Films that contain gallium: surface energy and band gap

Table of surface energy and band gap for 9 films that contain gallium. The calculations were done in VASP with PBEsol.

```
crystal            crystal structure    film  surface energy (J/m²)  band gap (eV)
GaCuO2(11-20)               P6_3/mmc   4.5 Å                  1.138           0.67
Ga3AlAs4(11-20)                 P3m1   6.0 Å                  0.679           0.81
Ga3Pt2(0001)                   P-3m1  10.5 Å                  1.223           0.00
GaInSb2(11-20)                   R3m   4.5 Å                  0.400           1.00
Al2Ga2InP5(11-20)                R3m   7.8 Å                  0.824           1.25
AlGa(100)                       Cmmm  10.1 Å                  0.821           0.00
AlGaIn2Sb4(11-20)               P3m1   4.5 Å                  0.396           1.36
Ti2Ga(10-10)                P6_3/mmc   7.7 Å                  2.340           0.00
GaIn3N4(11-20)                   R3m   5.2 Å                  1.480           0.51
```

On the whole, crystals with a larger band gap have a lower surface energy, though not every pair follows this. GaCuO2(11-20) and AlGa(100) don't fit this. The band gap of GaCuO2(11-20) is larger (0.67 eV vs. 0.00 eV), but its surface energy of 1.138 J/m² is higher than the 0.821 J/m² of AlGa(100). Al2Ga2InP5(11-20) and Ga3AlAs4(11-20) are another exception: Al2Ga2InP5(11-20) has the larger band gap (1.25 eV against 0.81 eV), yet its surface energy is higher than that of Ga3AlAs4(11-20) (0.824 J/m² against 0.679 J/m²). Splitting the table: the 4 crystals that contain aluminium average 0.680 J/m² in surface energy, the rest 1.316 J/m². The surface energy of Ti2Ga(10-10) is highest in the table at 2.340 J/m², while that of AlGaIn2Sb4(11-20) is lowest at 0.396 J/m².